# Calculated density of states near the Fermi level, volume per atom and lattice parameter c of crystals of space group Pnnm

This table presents the density of states near the Fermi level, volume per atom and lattice parameter c of 6 crystals of space group Pnnm. The values were computed with LDA using VASP. Mean atomic masses are fixed by the chemical formula and therefore require no calculation.

```
crystal  DOS within 0.2 eV of the Fermi level (states/eV per atom)  volume per atom (Å³)  mean atomic mass (u)  c (Å)
Ti2CN                                                         0.45                  9.45                  30.4  2.942
Co2C                                                          0.83                  8.60                  43.3  2.828
PtSi2                                                         0.33                 15.63                  83.8  2.789
Hf2CN                                                         0.33                 11.59                  95.7  3.146
CuAuSn2                                                       0.31                 19.97                 124.5  4.271
PtSn2                                                         0.46                 22.34                 144.2  3.387
```

At the upper end of the range of volumes per atom stands PtSn2 with 22.34 Å³, and at the lower end Co2C with 8.60 Å³. A larger volume per atom is usually accompanied by a higher mean atomic mass in this table. An exception is Ti2CN compared with Co2C. Its volume per atom is larger: 9.45 Å³ versus 8.60 Å³. Its mean atomic mass is lower: 30.4 u versus 43.3 u. Splitting the table into the 3 crystals that contain carbon and the remainder gives mean volumes per atom of 9.88 Å³ and 19.31 Å³, respectively.